For each of 11 crystals that contain zirconium, the table gives the volume per atom and density as calculated with MACE-MPA-0 in MACE.

```
crystal	structure	volume per atom (Å³)	density (g/cm³)
NaLaZrTiO6	P2/m	12.88	5.1
ZrSi2GeO8	Cmm2	9.65	5.0
ZrCd2SiO6	Fm-3m	11.56	6.3
Zr4HfVN6	Pm	11.65	8.1
Sr2Zr7O16	R-3	13.19	5.4
ZrSiGe	F222	17.12	6.2
Ca2Zr2Ni3O8	I4/mmm	12.71	4.9
BaZrNbPbO6	I4/mmm	14.64	7.1
ZrHfTi2Se8	P422	23.06	6.0
Zr2TiSe6	Immm	22.64	5.7
NaScZr2O6	P4/mmm	13.83	4.2
```

No clear pattern links the volume per atom to the density in these data. The density of a crystal equals its mean atomic mass over its volume per atom. Taking the mass in u and the volume in Å³, the quotient multiplied by 1.6605 is the density in g/cm³. Although their volumes per atom are almost equal, at 11.56 Å³ and 11.65 Å³, ZrCd2SiO6 and Zr4HfVN6 differ clearly in density: 6.3 g/cm³ against 8.1 g/cm³.